**Point defects in crystals that contain nitrogen and their calculated maximum gap near the Fermi level, distance to the site's neighbours and change in volume per atom**

The table below lists the maximum gap near the Fermi level, distance to the site's neighbours and change in volume per atom of 7 point defects in crystals that contain nitrogen, all calculated with PBEsol in VASP 6.6.1.

```
crystal	crystal structure	defect	max. gap near the Fermi level (eV)	mean distance to neighbours (Å)	change in volume (%)
Sc3InN4	R-3m	6.25% C	0.441	2.27	0.7
GaAl3N4	Pm	16.7% Sc	3.370	2.04	4.2
B6P5N	Cm	Ge-doped, cell of 48 atoms	0.918	2.02	2.4
Al3Ga2N5	R-3m	16.7% Si	2.176	1.97	0.1
Si3N4	I-43d	6.25% C	2.377	1.82	1.2
Ga3InN4	P3m1	Si-doped, cell of 32 atoms	0.716	1.81	-0.7
CsCSN	Pnma	25% B	3.743	1.32	-0.2
```

- The distance to the site's neighbours tends to follow the change in volume per atom, being larger for most crystals whose change in volume per atom is larger.
- A counterexample is Ge-doped B6P5N, whose change in volume per atom (2.4 %) is larger than that of Sc3InN4 with 6.25% C (0.7 %) but whose distance to the site's neighbours (2.02 Å) is smaller than the value for Sc3InN4 with 6.25% C (2.27 Å).
- The largest distance to the site's neighbours in the table belongs to Sc3InN4 with 6.25% C, at 2.27 Å, while CsCSN with 25% B has the smallest, at 1.32 Å.